# Crystals of four elements: net spin moment per atom, volume per atom and formation energy

We ran PBE+U calculations in VASP 6.6.1 for 8 crystals of four elements. The table shows the resulting net spin moment per atom, volume per atom and formation energy. Unlike the other columns, the mean atomic mass follows directly from the formula.

```json
[
  {"crystal": "Ba2CoWO6", "structure": "Fm-3m", "net moment per atom (μB)": 0.30, "volume per atom (Å³)": 13.8, "mean atomic mass (u)": 61.3, "formation energy (eV/atom)": -2.624},
  {"crystal": "MnAgW2O8", "structure": "C2/c", "net moment per atom (μB)": 0.33, "volume per atom (Å³)": 12.5, "mean atomic mass (u)": 54.9, "formation energy (eV/atom)": -1.896},
  {"crystal": "Ba2MnAlF9", "structure": "P2_1", "net moment per atom (μB)": 0.39, "volume per atom (Å³)": 15.3, "mean atomic mass (u)": 40.6, "formation energy (eV/atom)": -3.841},
  {"crystal": "Mn2CrSbO6", "structure": "P2_1/c", "net moment per atom (μB)": 0.00, "volume per atom (Å³)": 11.1, "mean atomic mass (u)": 38.0, "formation energy (eV/atom)": -2.072},
  {"crystal": "NaVMo2O8", "structure": "C2/c", "net moment per atom (μB)": 0.00, "volume per atom (Å³)": 11.9, "mean atomic mass (u)": 32.8, "formation energy (eV/atom)": -2.198},
  {"crystal": "Na2CrSiO5", "structure": "Pmmn", "net moment per atom (μB)": 0.22, "volume per atom (Å³)": 12.1, "mean atomic mass (u)": 22.9, "formation energy (eV/atom)": -2.441},
  {"crystal": "CaLi2CoF7", "structure": "Ima2", "net moment per atom (μB)": 0.00, "volume per atom (Å³)": 12.2, "mean atomic mass (u)": 22.4, "formation energy (eV/atom)": -3.084},
  {"crystal": "LiFeSi2O6", "structure": "C2/c", "net moment per atom (μB)": 0.00, "volume per atom (Å³)": 10.8, "mean atomic mass (u)": 21.5, "formation energy (eV/atom)": -2.765}
]
```

Where the volume per atom is larger, the net spin moment per atom is usually larger too. Ba2CoWO6 is an exception. Its volume per atom is larger than that of MnAgW2O8 (13.8 Å³ against 12.5 Å³), but its net spin moment per atom is smaller (0.30 μB against 0.33 μB). Na2CrSiO5 and CaLi2CoF7 match closely in volume per atom, at 12.1 Å³ and 12.2 Å³. In net spin moment per atom they differ clearly, at 0.22 μB and 0.00 μB.